Crystals of three elements: calculated transverse speed of sound and Poisson's ratio

For 12 crystals of three elements, the transverse speed of sound and Poisson's ratio were calculated with r2SCAN+D4 using VASP 6.6.1, and the results are given below.

```
crystal	transverse speed of sound (km/s)	Poisson's ratio
GaAlAs2 (P3m1)	3.157	0.25
CsCdSb (P4/nmm)	1.330	0.29
K4ICl3 (Pm-3m)	1.981	0.27
InB3N4 (P-43m)	5.339	0.27
K4SeS (R-3m)	2.105	0.29
Mg4Te3Se (P3m1)	1.950	0.35
Cd2SeS (P4/mmm)	2.398	0.30
MgHgTe2 (P3m1)	1.497	0.35
In2AsP (R-3m)	2.361	0.31
Ga2AsN (P-4m2)	3.312	0.27
GaAlSb2 (P3m1)	2.589	0.26
MgHgSe2 (P3m1)	1.600	0.37
```

As a tendency, transverse speed of sound and Poisson's ratio move in opposite directions across these crystals. Against this tendency, Mg4Te3Se combines a higher transverse speed of sound than CsCdSb (1.950 km/s against 1.330 km/s) with a Poisson's ratio that is higher (0.35 against 0.29). Another counterexample is found in Cd2SeS and K4ICl3. With 2.398 km/s, Cd2SeS has a higher transverse speed of sound than K4ICl3 with 1.981 km/s, while its Poisson's ratio (0.30) is higher than that of K4ICl3 (0.27). Almost the same transverse speed of sound (1.981 km/s for K4ICl3, 1.950 km/s for Mg4Te3Se) goes with a clearly different Poisson's ratio (0.27 against 0.35). Averaged over the 3 crystals that contain magnesium, the Poisson's ratio is 0.36, compared with 0.28 for the rest.